For 12 phosphorus-doped crystals, we calculated the change in volume per atom, distance to the site's neighbours and substitution energy with PBEsol, using VASP. The results are given below.

\begin{tabular}{lrrrrr}
\hline
crystal & crystal structure & defect & change in volume (\%) & mean distance to neighbours (Å) & substitution energy (eV) \\
\hline
Si2SnO6 & C2 & P-doped, cell of 36 atoms & 3.3 & 2.213 & 6.10 \\
K2NiO2 & I4/mmm & P-doped, −1\% biaxial strain in the (001) plane, cell of 25 atoms & 3.0 & 1.987 & 4.43 \\
Na4CaCS & P-6m2 & P-doped, cell of 28 atoms & 0.8 & 2.854 & 2.52 \\
SiC & Cmc2\_1 & P-doped, +2\% biaxial strain in the (11-20) plane, cell of 32 atoms & 1.5 & 2.178 & 2.22 \\
MgCd3S4 & P2\_1/m & P-doped, cell of 32 atoms & 0.0 & 2.677 & 2.02 \\
MgCd5Te3Se3 & P3m1 & P-doped, cell of 36 atoms & -2.1 & 2.483 & 1.41 \\
Hg5TeS4 & I-4m2 & P-doped, cell of 50 atoms & -1.5 & 2.459 & 0.80 \\
Si2Ge & P3m1 & P-doped, cell of 48 atoms & -0.3 & 2.390 & 0.28 \\
Rh3Sn2S2 & R-3m & P-doped, cell of 28 atoms & -0.3 & 2.279 & 0.17 \\
Al2Ga3SbAs4 & R3m & P-doped, cell of 30 atoms & -0.8 & 2.402 & -0.10 \\
AlSb & zinc blende & P-doped, cell of 32 atoms & -2.2 & 2.427 & -0.61 \\
Ti3Sb & Pm-3n & P-doped, cell of 32 atoms & -1.9 & 2.718 & -0.83 \\
\hline
\end{tabular}

Crystals with a higher substitution energy tend to have a larger change in volume per atom as well. The trend does not hold for P-doped MgCd5Te3Se3 and P-doped Rh3Sn2S2. Although the substitution energy of P-doped MgCd5Te3Se3 is higher (1.41 eV compared with 0.17 eV), its change in volume per atom is smaller, at -2.1 % against -0.3 %. The mean change in volume per atom is -1.6 % among the 3 crystals that contain antimony and 0.5 % among the rest.